Crystals of space group P-3m1: elastic constant C33 and elastic constant C11

The table below lists the elastic constant C33 and elastic constant C11 of 9 crystals of space group P-3m1. All values were calculated with PET-OMAD-S in UPET.

| crystal | C33 (GPa) | C11 (GPa) |
|---|---|---|
| LiAuSn2 | 51.1 | 45.80 |
| Ti3Mo3C2O4 | 413.2 | 361.49 |
| GaIn2Te3 | 68.8 | 70.35 |
| CaBe2Sb2 | 92.5 | 112.91 |
| Si2C | 270.3 | 161.15 |
| Ba2TiSbS6 | 71.1 | 82.67 |
| Al2CdPt | 209.1 | 97.76 |
| ZrTiMo4N6 | 674.7 | 506.22 |
| InAuPd2 | 267.1 | 158.36 |

Looking at the elastic constant C11 column, the largest value is 506.22 GPa for ZrTiMo4N6 and the smallest is 45.80 GPa for LiAuSn2. The elastic constant C11 and the elastic constant C33 tend to go together in this table: a higher elastic constant C11 usually comes with a higher elastic constant C33. CaBe2Sb2 and Al2CdPt go against this trend. CaBe2Sb2 has the higher elastic constant C11 of the two (112.91 GPa against 97.76 GPa), yet its elastic constant C33 (92.5 GPa) is lower than that of Al2CdPt (209.1 GPa). The mean elastic constant C11 is 316.79 GPa for the 3 crystals that contain titanium and 107.72 GPa for all others.